This table contains 9 crystals of space group Pmm2 that contain nitrogen. Their longitudinal speed of sound, formation energy, density and electron–phonon coupling constant were computed with PBEsol in the unnamed code.

<table>
<tr><th>crystal</th><th>longitudinal speed of sound (km/s)</th><th>formation energy (eV/atom)</th><th>density (g/cm³)</th><th>electron–phonon coupling λ</th></tr>
<tr><td>HfTi2TaN4</td><td>7.021</td><td>−1.6730</td><td>10.5</td><td>0.446</td></tr>
<tr><td>TaNbCN</td><td>7.163</td><td>−0.8179</td><td>11.4</td><td>0.438</td></tr>
<tr><td>ZrHfTi2N4</td><td>7.600</td><td>−1.7957</td><td>8.4</td><td>0.325</td></tr>
<tr><td>HfTi2MoN4</td><td>7.663</td><td>−1.4886</td><td>8.9</td><td>0.424</td></tr>
<tr><td>HfTi2VN4</td><td>7.784</td><td>−1.6231</td><td>8.2</td><td>0.475</td></tr>
<tr><td>ZrNb3N4</td><td>8.364</td><td>−1.4451</td><td>8.2</td><td>0.378</td></tr>
<tr><td>Nb3MoN4</td><td>8.403</td><td>−1.0783</td><td>8.7</td><td>0.244</td></tr>
<tr><td>TiNb3N4</td><td>8.721</td><td>−1.4480</td><td>7.8</td><td>0.357</td></tr>
<tr><td>TiNbN2</td><td>8.906</td><td>−1.4373</td><td>6.9</td><td>0.391</td></tr>
</table>

A general tendency is observed for the density to fall as the longitudinal speed of sound rises. The tendency is not followed by Nb3MoN4 and HfTi2VN4. Although the longitudinal speed of sound of Nb3MoN4 is higher (8.403 km/s against 7.784 km/s), its density is higher than that of HfTi2VN4 (8.7 g/cm³ against 8.2 g/cm³).